## Density of states at the Fermi level and density for a set of crystals that contain manganese

Given below are density of states at the Fermi level and density of 6 crystals that contain manganese, as calculated with optB88-vdW using SIESTA.

| crystal | structure | DOS at the Fermi level (states/eV per atom) | density (g/cm³) |
|---|---|---|---|
| Mn2AsBr | P3m1 | 0.349 | 4.8 |
| Mn2PBr | P3m1 | 0.517 | 4.2 |
| Mn2SbBr | P3m1 | 0.603 | 5.3 |
| Mn2FePd | P4/mmm | 0.698 | 8.6 |
| Mn2FeCo | P4/mmm | 0.830 | 8.2 |
| Mn2FeNi | P4/mmm | 0.846 | 7.9 |

Of all entries, Mn2FePd has the highest density (8.6 g/cm³) and Mn2PBr the lowest (4.2 g/cm³). A higher density mostly goes with a higher density of states at the Fermi level here. Compare Mn2FePd (density 8.6 g/cm³, density of states at the Fermi level 0.698 states/eV per atom) with Mn2FeNi (density 7.9 g/cm³, density of states at the Fermi level 0.846 states/eV per atom). Mn2FePd has the higher density, yet the lower density of states at the Fermi level. Averaged over the 3 crystals that contain bromine, the density is 4.8 g/cm³. Over the remaining crystals it is 8.2 g/cm³. A steady rise in density is seen as one element moves down its group: Mn2PBr 4.2 g/cm³, Mn2AsBr 4.8 g/cm³, Mn2SbBr 5.3 g/cm³.